For 10 crystals that contain oxygen, the band gap and basal-plane lattice thermal conductivity at 300 K were calculated with PBEsol using the unnamed code. The values are given below. The mean atomic mass in the table is not a result of the calculations but follows directly from the formula.

| crystal | structure | band gap (eV) | mean atomic mass (u) | basal-plane lattice thermal conductivity at 300 K (W/(m K)) |
|---|---|---|---|---|
| CO2 | P4_12_12 | 6.6 | 14.7 | 44 |
| Al2O3 | R-3c | 6.0 | 20.4 | 33 |
| ScPO4 | I4_1/amd | 4.7 | 23.3 | 13 |
| LiAlO2 | P4_12_12 | 4.6 | 16.5 | 15 |
| NaIO3 | P6_3 | 3.8 | 39.6 | 1 |
| NaAlO2 | P4_12_12 | 3.6 | 20.5 | 4 |
| LiIO3 | P6_3 | 3.4 | 36.4 | 2 |
| InPO4 | I4_1/amd | 3.1 | 35.0 | 6 |
| NaNbO3 | R3c | 2.7 | 32.8 | 3 |
| HgO | P3_221 | 1.4 | 108.3 | 1 |

Where a crystal has a higher mean atomic mass than another, its basal-plane lattice thermal conductivity at 300 K is in most cases lower. Exceptions exist, such as Al2O3 compared with LiAlO2. The mean atomic mass of Al2O3 (20.4 u) is higher than that of LiAlO2 (16.5 u), but its basal-plane lattice thermal conductivity at 300 K (33 W/(m K)) is higher than 15 W/(m K). Al2O3 and NaAlO2 have almost the same mean atomic mass (20.4 u and 20.5 u), but clearly differ in basal-plane lattice thermal conductivity at 300 K (33 W/(m K) and 4 W/(m K)).

As is usual for PBEsol, the calculated band gaps are expected to be smaller than measured gaps.